**Crystals of space group P6_3/mmc and their calculated density of states near the Fermi level and maximum atomic spin moment**

Listed below are the density of states near the Fermi level and maximum atomic spin moment of 12 crystals of space group P6_3/mmc. The numbers come from calculations with LDA as the method and FLEUR MaX-R8.1 as the code. All calculations start from structures that were relaxed earlier with PBEsol. Mean atomic masses were worked out from the formulas and do not depend on the method of calculation.

```json
[
  {"crystal": "EuAgSb", "DOS within 0.2 eV of the Fermi level (states/eV per atom)": 1.69, "mean atomic mass (u)": 127.2, "max. spin moment of an atom (μB)": 6.748},
  {"crystal": "CoNi3", "DOS within 0.2 eV of the Fermi level (states/eV per atom)": 1.56, "mean atomic mass (u)": 58.8, "max. spin moment of an atom (μB)": 1.678},
  {"crystal": "Mn3Sn", "DOS within 0.2 eV of the Fermi level (states/eV per atom)": 1.51, "mean atomic mass (u)": 70.9, "max. spin moment of an atom (μB)": 1.394},
  {"crystal": "GdScIn", "DOS within 0.2 eV of the Fermi level (states/eV per atom)": 1.49, "mean atomic mass (u)": 105.7, "max. spin moment of an atom (μB)": 7.017},
  {"crystal": "MnFeSn", "DOS within 0.2 eV of the Fermi level (states/eV per atom)": 1.18, "mean atomic mass (u)": 76.5, "max. spin moment of an atom (μB)": 2.457},
  {"crystal": "Co3Mo", "DOS within 0.2 eV of the Fermi level (states/eV per atom)": 1.05, "mean atomic mass (u)": 68.2, "max. spin moment of an atom (μB)": 0.000},
  {"crystal": "MnSi", "DOS within 0.2 eV of the Fermi level (states/eV per atom)": 1.03, "mean atomic mass (u)": 41.5, "max. spin moment of an atom (μB)": 1.600},
  {"crystal": "Co", "DOS within 0.2 eV of the Fermi level (states/eV per atom)": 0.99, "mean atomic mass (u)": 58.9, "max. spin moment of an atom (μB)": 1.589},
  {"crystal": "MnCoSi", "DOS within 0.2 eV of the Fermi level (states/eV per atom)": 0.86, "mean atomic mass (u)": 47.3, "max. spin moment of an atom (μB)": 1.912},
  {"crystal": "MnWSn", "DOS within 0.2 eV of the Fermi level (states/eV per atom)": 0.83, "mean atomic mass (u)": 119.2, "max. spin moment of an atom (μB)": 2.408},
  {"crystal": "Fe3Sn", "DOS within 0.2 eV of the Fermi level (states/eV per atom)": 0.83, "mean atomic mass (u)": 71.6, "max. spin moment of an atom (μB)": 2.082},
  {"crystal": "MnOsSn", "DOS within 0.2 eV of the Fermi level (states/eV per atom)": 0.81, "mean atomic mass (u)": 121.3, "max. spin moment of an atom (μB)": 2.802}
]
```

The maximum atomic spin moment and the mean atomic mass move mostly in the same direction: a larger maximum atomic spin moment usually goes with a higher mean atomic mass. The maximum atomic spin moment of MnCoSi is larger than that of Mn3Sn, 1.912 μB compared with 1.394 μB, and still its mean atomic mass is lower: 47.3 u for MnCoSi, 70.9 u for Mn3Sn. The tendency is broken by MnSi and Co3Mo as well. Here the larger maximum atomic spin moment belongs to MnSi, 1.600 μB as opposed to 0.000 μB, whereas the mean atomic mass is lower for MnSi (41.5 u) than for Co3Mo (68.2 u). A mean maximum atomic spin moment of 1.295 μB is found for the 4 crystals that contain cobalt, compared with 3.313 μB for all others.